We ran rev-vdW-DF2 calculations in VASP 6.6.1 for 9 crystals that contain lead. The table shows the resulting density, mean nearest-neighbour distance and minimum direct gap.

| crystal | density (g/cm³) | mean nearest-neighbour distance (Å) | minimum direct gap (eV) |
|---|---|---|---|
| SnPbI4 (C2/m) | 5.51 | 3.2125 | 1.88 |
| GePbBr6 (P312) | 4.57 | 2.5906 | 1.07 |
| SnPbSeC (R3m) | 6.69 | 2.4652 | 0.48 |
| SnPb3O4 (P4mm) | 8.41 | 2.3018 | 1.85 |
| NbPb2BiO6 (Pmm2) | 7.94 | 2.0909 | 1.63 |
| ScNbPb2O6 (Pmm2) | 7.76 | 2.0526 | 2.43 |
| SiPbS2F2 (Pmn2_1) | 4.54 | 2.0351 | 2.18 |
| PbHClO (Pnma) | 6.20 | 1.7533 | 3.39 |
| PbC2O4 (P-1) | 5.32 | 1.4398 | 2.72 |

- The largest minimum direct gap in the table belongs to PbHClO, at 3.39 eV. The smallest belongs to SnPbSeC, at 0.48 eV.
- On the whole, the mean nearest-neighbour distance is smaller in crystals whose minimum direct gap is larger.
- SnPbI4 and SnPbSeC go against this tendency. SnPbI4 has the larger minimum direct gap (1.88 eV against 0.48 eV), but its mean nearest-neighbour distance is larger (3.2125 Å against 2.4652 Å).
- Compare SnPbI4 and SnPb3O4. The minimum direct gap is almost equal (1.88 eV and 1.85 eV). The mean nearest-neighbour distance is clearly different (3.2125 Å and 2.3018 Å).
- Averaged over the 5 crystals that contain oxygen, the minimum direct gap is 2.40 eV. For the rest it is 1.40 eV.

Some of these crystals exist only on paper. Calculations of this kind do not tell us which ones can be made.